Table of mean nearest-neighbour distance, formation energy and density for crystals that contain cobalt

For 11 crystals that contain cobalt, the mean nearest-neighbour distance, formation energy and density below were calculated with PET-OMat-S using UPET 0.3.1. The mean atomic mass is not calculated but follows from the formula.

```
crystal      structure  mean nearest-neighbour distance (Å)  mean atomic mass (u)  formation energy (eV/atom)  density (g/cm³)
CrCoIrPb         F-43m                               2.7298                   128                       0.369            13.53
MnFe4Co             Pm                               2.4393                    56                       0.029             8.25
MnFe2Co           Cmcm                               2.4109                    56                       0.014             9.16
MgCo2         P6_3/mmc                               2.5158                    47                      −0.041             5.99
MnCoTe2          P-3m1                               2.6944                    92                      −0.099             7.68
CoCu2Au3Sn6      P-3m1                               2.6718                   124                      −0.104             9.80
CoNi3B2           Fmm2                               2.1203                    43                      −0.260             8.18
CrCoSi        P6_3/mmc                               2.3605                    46                      −0.344             6.76
ScHfCo4          F-43m                               2.5586                    77                      −0.357             9.50
TiCo2PtSi4          Pm                               2.3514                    59                      −0.490             7.22
ZrCo2Si2        I4/mmm                               2.3735                    53                      −0.801             6.50
```

Of these crystals, CrCoIrPb has the highest density, at 13.53 g/cm³, and MgCo2 the lowest density, at 5.99 g/cm³. Crystals with a higher mean atomic mass mostly have a higher density.

Against this, MnCoTe2 has a higher mean atomic mass than MnFe2Co (92 u against 56 u) but a lower density (7.68 g/cm³ against 9.16 g/cm³). More room per atom makes MnCoTe2 the less dense crystal: 19.95 Å³, compared with 10.22 Å³ for MnFe2Co. This more than offsets its heavier atoms. Mean density: 6.83 g/cm³ for the 3 crystals that contain silicon, 9.01 g/cm³ for the rest.